## Comparing crystals that contain hydrogen by shear modulus and elastic constant C12

The table below lists the shear modulus and elastic constant C12 of 14 crystals that contain hydrogen, all calculated with r2SCAN in GPAW.

```
crystal           shear modulus (GPa)  C12 (GPa)
RbKH2 (P4/mmm)                   11.5      -3.23
LiH (rock salt)                  42.8      12.90
BaGaGeH (P3m1)                   38.8      23.79
Li2PdH4 (I4/mmm)                 12.3       5.87
KNaHI (P4mm)                      3.9       5.96
NiH (rock salt)                  73.5     179.00
Li2NiH4 (I4/mmm)                 16.0       3.91
TiH2 (I4/mmm)                    18.4     117.04
GaIn3H12 (R-3m)                  24.1      14.66
SrGaGeH (P3m1)                   43.1      33.48
Al3GaH12 (R-3m)                  33.2      14.40
CoH (rock salt)                 122.2     139.99
SrAlGeH (P3m1)                   43.3      36.99
RbTlH2 (P4/mmm)                  10.1       4.98
```

The elastic constant C12 spans the range from -3.23 GPa for RbKH2 to 179.00 GPa for NiH. Where the shear modulus is higher, the elastic constant C12 is usually higher as well. The trend is not without exceptions. The shear modulus of LiH is higher than that of TiH2, 42.8 GPa compared with 18.4 GPa, but the elastic constant C12 of LiH is lower: 12.90 GPa against 117.04 GPa.